**Calculated values of elastic constant C44, lattice parameter a and elastic constant C11 for crystals with the Heusler structure**

For 9 crystals with the Heusler structure, the elastic constant C44, lattice parameter a and elastic constant C11 were calculated with r2SCAN, using VASP 6.6.1, and are given in the following table.

| crystal | C44 (GPa) | a (Å) | C11 (GPa) |
|---|---|---|---|
| LaTlHg2 | 20.1 | 7.54 | 61.10 |
| CaCdPd2 | 42.9 | 6.72 | 83.86 |
| MgScAg2 | 46.5 | 6.71 | 103.23 |
| ScTaFe2 | 82.5 | 6.11 | 387.27 |
| MgNi2Sn | 88.2 | 6.11 | 165.47 |
| MnNi2Si | 92.2 | 5.67 | 215.64 |
| ZrFe2Sn | 116.1 | 6.20 | 340.41 |
| MnRu2Sn | 124.7 | 6.20 | 306.19 |
| AlGaCo2 | 148.1 | 5.66 | 292.72 |

The largest lattice parameter a in the table belongs to LaTlHg2, with 7.54 Å, and the smallest to AlGaCo2, with 5.66 Å. The elastic constant C44 and the lattice parameter a tend to move in opposite directions across the table. A counterexample is provided by ZrFe2Sn and ScTaFe2. The elastic constant C44 is 116.1 GPa for ZrFe2Sn and 82.5 GPa for ScTaFe2, so that of ZrFe2Sn is higher. The lattice parameter a is 6.20 Å for ZrFe2Sn and 6.11 Å for ScTaFe2, so that of ZrFe2Sn is larger.